Table entries give the band gaps for 13 crystals that contain aluminium. These values come from PBE calculations carried out in CP2K 2026.2. Before these calculations, all structures were relaxed with r2SCAN. The mean atomic mass is determined by the formula and does not depend on the calculations.

```
crystal      structure  mean atomic mass (u)  band gap (eV)
Al3Ag             Cmmm                 47.20          0.000
TiAlWC          P6_3mc                 67.67          0.000
Ti3Nb3Al2C4      P-3m1                 43.69          0.000
Al4CuIr           I422                 60.62          0.000
Nb4Al3C6      P6_3/mmc                 40.36          0.000
AlWN2             P3m1                 59.71          0.000
Al2GaInS6        P-6m2                 43.09          0.213
Sc2AlN3           Immm                 26.49          0.464
Al4Sb3As          Amm2                 68.52          0.481
Sc4AlInN6         C2/m                 33.81          0.893
NbAlO4          P2_1/c                 30.65          1.650
AlNO4           P3_121                 17.50          5.598
Al2SiO5           Cmcm                 20.26          5.792
```

Crystals with a higher mean atomic mass tend to have a smaller band gap. The tendency does not hold for Al4Sb3As and Nb4Al3C6: Al4Sb3As has the higher mean atomic mass, 68.52 u against 40.36 u, but a larger band gap, 0.481 eV against 0.000 eV. Averaged over the 3 crystals that contain oxygen, the band gap is 4.347 eV. The remaining crystals average 0.205 eV.